Each row is one of 17 crystals of the CsCl type, with its calculated entropy at 298 K, bulk modulus, density and Grüneisen parameter. The method was PET-OMAD-S, and the program was UPET 0.3.1.

| crystal | entropy at 298 K (J/(K·mol of atoms)) | bulk modulus (GPa) | density (g/cm³) | Grüneisen parameter at 300 K |
|---|---|---|---|---|
| AlOs | 27.52 | 237 | 13.5 | 1.902 |
| TiOs | 28.70 | 234 | 13.8 | 1.853 |
| GaIr | 36.00 | 220 | 15.8 | 2.418 |
| HfOs | 36.16 | 217 | 18.3 | 1.752 |
| ZrOs | 33.22 | 206 | 13.6 | 1.722 |
| ZnRh | 31.88 | 190 | 10.7 | 2.168 |
| CuPd | 34.69 | 168 | 10.9 | 2.345 |
| YIr | 39.17 | 134 | 12.1 | 1.728 |
| TiBe | 18.29 | 128 | 3.8 | 1.005 |
| ScCd | 39.74 | 70 | 6.2 | 1.549 |
| YHg | 50.17 | 67 | 9.8 | 1.964 |
| CaPd | 42.34 | 60 | 5.8 | 1.747 |
| CaTl | 48.05 | 35 | 7.2 | 1.525 |
| CsCl | 51.38 | 18 | 4.2 | 2.299 |
| CsI | 61.56 | 12 | 4.7 | 1.751 |
| BaSr | 58.78 | 10 | 3.4 | -0.379 |
| BaLi | 46.55 | 10 | 3.0 | 0.406 |

Sort the rows by bulk modulus, and the density mostly rises along with it. TiBe and CaTl go against this. TiBe has the higher bulk modulus (128 GPa against 35 GPa) but the lower density (3.8 g/cm³ against 7.2 g/cm³). AlOs and HfOs likewise go against the tendency. With 237 GPa, AlOs has the higher bulk modulus of the two. HfOs has 217 GPa. Yet the density of AlOs, 13.5 g/cm³, is lower than that of HfOs, 18.3 g/cm³. The crystals that contain osmium, 4 of them, have a mean bulk modulus of 224 GPa. For those that do not, it is 86 GPa.